Lattice parameter a and density in a set of crystals of space group P-6 that contain germanium

We calculated the lattice parameter a and density of 10 crystals of space group P-6 that contain germanium with PET-OMAD-S in UPET, and the table collects the results. Unlike the other columns, the mean atomic mass comes directly from the formula, not from the calculations.

```json
[
  {"crystal": "Ti3Co3SiGe2", "mean atomic mass (u)": 54.86, "a (Å)": 6.0178, "density (g/cm³)": 6.997},
  {"crystal": "Hf3Ge3N8", "mean atomic mass (u)": 61.82, "a (Å)": 8.5068, "density (g/cm³)": 7.064},
  {"crystal": "Pd6Si2Ge", "mean atomic mass (u)": 85.26, "a (Å)": 6.5038, "density (g/cm³)": 10.003},
  {"crystal": "Ru6SiGe2", "mean atomic mass (u)": 86.64, "a (Å)": 6.1327, "density (g/cm³)": 10.460},
  {"crystal": "Pd4SiGe", "mean atomic mass (u)": 87.73, "a (Å)": 6.5242, "density (g/cm³)": 10.170},
  {"crystal": "Zr2Pd12Si3Ge", "mean atomic mass (u)": 89.80, "a (Å)": 7.2192, "density (g/cm³)": 10.114},
  {"crystal": "Ti3Ir3Si2Ge", "mean atomic mass (u)": 94.34, "a (Å)": 6.3546, "density (g/cm³)": 10.844},
  {"crystal": "Ir6Si2Ge", "mean atomic mass (u)": 142.46, "a (Å)": 6.3111, "density (g/cm³)": 16.831},
  {"crystal": "Pt6Si2Ge", "mean atomic mass (u)": 144.36, "a (Å)": 6.5299, "density (g/cm³)": 16.421},
  {"crystal": "Pt6SiGe2", "mean atomic mass (u)": 149.31, "a (Å)": 6.6525, "density (g/cm³)": 16.621}
]
```

The lattice parameter a ranges from 6.0178 Å for Ti3Co3SiGe2 to 8.5068 Å for Hf3Ge3N8. The mean atomic mass does not follow the lattice parameter a in any clear way here. The lattice parameter a is 6.3546 Å for Ti3Ir3Si2Ge and 6.3111 Å for Ir6Si2Ge, nearly the same. The mean atomic mass, however, is 94.34 u for Ti3Ir3Si2Ge and 142.46 u for Ir6Si2Ge.